**Films that contain bismuth: ionisation energy and electron affinity**

Calculations with r2SCAN in VASP give the ionisation energy and electron affinity of the 6 films that contain bismuth listed here. Before these calculations, the structures were relaxed with a different method, PBE.

| crystal | crystal structure | film | ionisation energy (eV) | electron affinity (eV) |
|---|---|---|---|---|
| BiSbSe3(100) | Pnma | 5.8 Å | 5.60 | 4.432 |
| BiSI(010) | Pnma | 4.2 Å | 6.61 | 4.402 |
| BiSb(010) | P2_1/m | 11.2 Å | 4.61 | 4.375 |
| Bi2Se3(100) | Pnma | 11.7 Å | 5.61 | 4.333 |
| InBi(110) | zinc blende | 14.5 Å | 4.26 | 4.236 |
| CaMg2Bi2(11-20) | P-3m1 | 9.6 Å | 4.32 | 3.288 |

On the whole, the electron affinity and the ionisation energy rise together: where the electron affinity is larger, the ionisation energy is mostly higher too. One counterexample is BiSbSe3(100), whose electron affinity of 4.432 eV is larger than that of BiSI(010) (4.402 eV), although its ionisation energy, 5.60 eV, is lower than the 6.61 eV of BiSI(010).